**Minimum direct gap and shear modulus of crystals that contain thallium**

The values of minimum direct gap and shear modulus shown here for 9 crystals that contain thallium were obtained from calculations with PBEsol, run in Quantum ESPRESSO 7.5.

| crystal | structure | minimum direct gap (eV) | shear modulus (GPa) |
|---|---|---|---|
| TlPbBr3 | cubic perovskite | 1.4 | 6.70 |
| TlI | rock salt | 1.8 | 7.44 |
| NbTlPt | half-Heusler | 0.7 | 54.57 |
| TlAgTe | Pnma | 0.6 | 11.57 |
| Tl3SbSe3 | R3m | 0.8 | 8.81 |
| TlAgGeF6 | F-43m | 2.9 | 7.76 |
| TlNO3 | R3m | 3.0 | 5.03 |
| TlAgSe | Pnma | 0.6 | 14.19 |
| TlBr | CsCl type | 1.6 | 11.16 |

There is a general tendency for a larger minimum direct gap to go with a lower shear modulus. The comparison of TlAgGeF6 with TlPbBr3 runs against the tendency: the minimum direct gap of TlAgGeF6 is larger (2.9 eV against 1.4 eV), whereas its shear modulus is higher (7.76 GPa against 6.70 GPa). In shear modulus, the table spans from TlNO3, at 5.03 GPa, up to NbTlPt, at 54.57 GPa.